### Crystals that contain silver: mean nearest-neighbour distance and density

Table contents: mean nearest-neighbour distance and density of 8 crystals that contain silver, from PET-MAD-S 1.6 calculations performed with UPET 0.3.1. Mean atomic masses are derived from the formulae and do not result from the calculations.

| crystal | structure | mean nearest-neighbour distance (Å) | mean atomic mass (u) | density (g/cm³) |
|---|---|---|---|---|
| CuAgHgI4 | P222 | 2.678 | 126 | 5.8 |
| AgPd | R-3m | 2.811 | 107 | 11.1 |
| CuAgSn | R3m | 2.689 | 97 | 8.9 |
| Ag4Br3Cl | P-43m | 2.642 | 88 | 5.0 |
| GaAgSeS | P-4 | 2.404 | 72 | 5.2 |
| Ag4PbP10 | R3m | 2.303 | 63 | 4.9 |
| CuAgO | P4_322 | 1.911 | 62 | 6.7 |
| Na2AgPdF6 | Fm-3m | 2.247 | 37 | 4.1 |

The data show a general trend of mean atomic mass rising with mean nearest-neighbour distance. AgPd deviates from this trend: its mean nearest-neighbour distance (2.811 Å) exceeds that of CuAgHgI4 (2.678 Å), yet its mean atomic mass (107 u) is lower than that of CuAgHgI4 (126 u). AgPd has the largest mean nearest-neighbour distance in the table (2.811 Å), and CuAgO has the smallest mean nearest-neighbour distance (1.911 Å).